Transverse speed of sound and maximum zone-centre phonon frequency without LO shift of crystals that contain tin

For 9 crystals that contain tin I have computed the transverse speed of sound and maximum zone-centre phonon frequency without LO shift with PET-OMAD-S, using UPET. The results are collected in the table below.

```
crystal,structure,transverse speed of sound (km/s),"max. phonon at Γ, no LO shift (cm⁻¹)"
Si5Sn,P2/m,3.6,485.9
ZnSnAs2,I-42d,2.3,240.1
LiMgSn,P6_3/mmc,2.1,295.2
Cd2Sn2TeSe3,P4/mmm,1.9,142.6
PtSn,NiAs type,1.9,187.0
SnPb2SeS2,P-3m1,1.9,201.4
Sn5Te4Se,I4/mmm,1.8,121.1
Sn6Te5Se,P2/m,1.8,132.9
Au3PtSn4,P2/m,1.5,186.3
```

No crystal in the table exceeds Si5Sn in transverse speed of sound (3.6 km/s), and none falls below Au3PtSn4 (1.5 km/s). I find that maximum zone-centre phonon frequency without LO shift and transverse speed of sound tend to rise together: where the maximum zone-centre phonon frequency without LO shift is higher, the transverse speed of sound is usually higher as well. I note an exception in Au3PtSn4 and Sn5Te4Se. Although Au3PtSn4 has a higher maximum zone-centre phonon frequency without LO shift (186.3 cm⁻¹) than Sn5Te4Se (121.1 cm⁻¹), its transverse speed of sound of 1.5 km/s is lower than the 1.8 km/s found for Sn5Te4Se.